## Films with (11-20) faces: work function and mean nearest-neighbour distance

This table holds work function and mean nearest-neighbour distance for 16 films with (11-20) faces. The values come from PBEsol calculations in VASP.

\begin{tabular}{lrrrr}
\hline
crystal & crystal structure & film & work function (eV) & mean nearest-neighbour distance (Å) \\
\hline
NiPd(11-20) & R-3m & 5.3 Å & 4.80 & 2.4591 \\
AgPt(11-20) & R-3m & 8.3 Å & 4.80 & 2.6916 \\
CoCu(11-20) & WC type & 6.1 Å & 4.62 & 2.3575 \\
PtSb2(11-20) & P-3m1 & 9.8 Å & 4.58 & 2.6292 \\
InNi2AuBi(11-20) & P3m1 & 8.7 Å & 4.49 & 2.5912 \\
CoAg(11-20) & R-3m & 8.0 Å & 4.25 & 2.4681 \\
RuMo(11-20) & WC type & 6.8 Å & 4.23 & 2.5802 \\
CuBi(11-20) & NiAs type & 4.3 Å & 4.07 & 2.5742 \\
TiNb3CN3(11-20) & R3m & 4.6 Å & 3.90 & 2.0836 \\
CdPb(11-20) & R-3m & 11.8 Å & 3.84 & 3.1332 \\
LaGa2(11-20) & – & 8 Å, Ga at the surface & 3.81 & 2.7415 \\
AlWN2(11-20) & P3m1 & 8.9 Å & 3.71 & 1.8794 \\
Y2CoAgSb2(11-20) & R3m & 6.8 Å & 3.69 & 2.6500 \\
HfTa(11-20) & R-3m & 7.6 Å & 3.53 & 2.8672 \\
LiPd(11-20) & – & 10 Å, Li at the surface & 3.49 & 2.5750 \\
TiWN(11-20) & P3m1 & 4.5 Å & 3.43 & 1.9828 \\
\hline
\end{tabular}

AlWN2(11-20) (3.71 eV) and Y2CoAgSb2(11-20) (3.69 eV) nearly match in work function. In mean nearest-neighbour distance they differ clearly, 1.8794 Å against 2.6500 Å. Work function and mean nearest-neighbour distance show no clear relation in this table.